Calculated density, transverse speed of sound and longitudinal speed of sound of crystals of two elements

This exercise uses calculated data for 14 crystals of two elements. The table gives density, transverse speed of sound and longitudinal speed of sound, obtained with PET-OMat-S+D3(BJ) in UPET.

```
crystal             density (g/cm³)  transverse speed of sound (km/s)  longitudinal speed of sound (km/s)
Mg3P2 (P-3m1)                 2.392                               3.7                                 6.9
BP (zinc blende)              3.042                               7.1                                11.0
AlN (wurtzite)                3.271                               6.1                                10.5
BN (zinc blende)              3.522                              10.2                                15.7
CsF (zinc blende)             3.526                               0.8                                 2.3
GaP (R-3m)                    4.114                               3.4                                 5.8
MgSe (rock salt)              4.297                               3.3                                 5.4
BaS (rock salt)               4.314                               2.4                                 4.2
MgTe2 (Pa-3)                  5.455                               2.2                                 3.8
GaSb (zinc blende)            5.522                               2.4                                 4.0
Te7Se5 (P1)                   6.117                               1.5                                 2.8
In2Te5 (I4/m)                 6.143                               1.6                                 2.7
HgTe (zinc blende)            7.745                               1.4                                 2.8
HgTe (wurtzite)               7.746                               1.3                                 2.7
```

For HgTe (wurtzite) the density is 7.746 g/cm³, the highest value in the table. For Mg3P2 it is 2.392 g/cm³, the lowest value. The transverse speed of sound and the density are roughly opposed here. A higher transverse speed of sound generally comes with a lower density. GaSb and CsF run against this tendency. Although GaSb has the higher transverse speed of sound (2.4 km/s, compared with 0.8 km/s for CsF), its density of 5.522 g/cm³ is higher than the 3.526 g/cm³ of CsF. Likewise, BN does not follow the tendency when set beside Mg3P2. Its transverse speed of sound of 10.2 km/s is higher than the 3.7 km/s of Mg3P2. Its density of 3.522 g/cm³ is nevertheless higher than the 2.392 g/cm³ of Mg3P2. Some crystals here contain tellurium, namely 5 of them. Their density averages 6.641 g/cm³. The rest average 3.778 g/cm³.